Results for crystals of two elements: mean nearest-neighbour distance and minimum direct gap

Below are 11 crystals of two elements with their mean nearest-neighbour distance and minimum direct gap. The values come from calculations with PBE+D2, run in ABINIT 10.8.3. The mean atomic mass comes from the chemical formula, not from the calculations.

| crystal | mean nearest-neighbour distance (Å) | minimum direct gap (eV) | mean atomic mass (u) |
|---|---|---|---|
| InSe (P6_3/mmc) | 2.64 | 0.72 | 97 |
| GaP (wurtzite) | 2.34 | 1.41 | 50 |
| Rb2Te (antifluorite) | 3.66 | 2.21 | 100 |
| Rb2Se (antifluorite) | 3.46 | 2.22 | 83 |
| Rb2S (antifluorite) | 3.33 | 2.49 | 68 |
| GaN (rock salt) | 2.12 | 2.57 | 42 |
| BeTe (wurtzite) | 2.43 | 2.80 | 68 |
| ZrCl4 (P2/c) | 2.40 | 3.57 | 47 |
| Li2S (antifluorite) | 2.47 | 4.25 | 15 |
| MgO (rock salt) | 2.10 | 4.87 | 20 |
| BeS (wurtzite) | 2.10 | 5.13 | 21 |

Most pairs of crystals follow one pattern. The one with the higher mean atomic mass also has the larger mean nearest-neighbour distance. Not every pair fits. For GaP the mean atomic mass is 50 u, for Li2S it is 15 u, so GaP has the higher mean atomic mass. Its mean nearest-neighbour distance, 2.34 Å, is still smaller than that of Li2S, 2.47 Å. The series Rb2S 3.33 Å, Rb2Se 3.46 Å, Rb2Te 3.66 Å changes one element down a group. The mean nearest-neighbour distance increases with every step.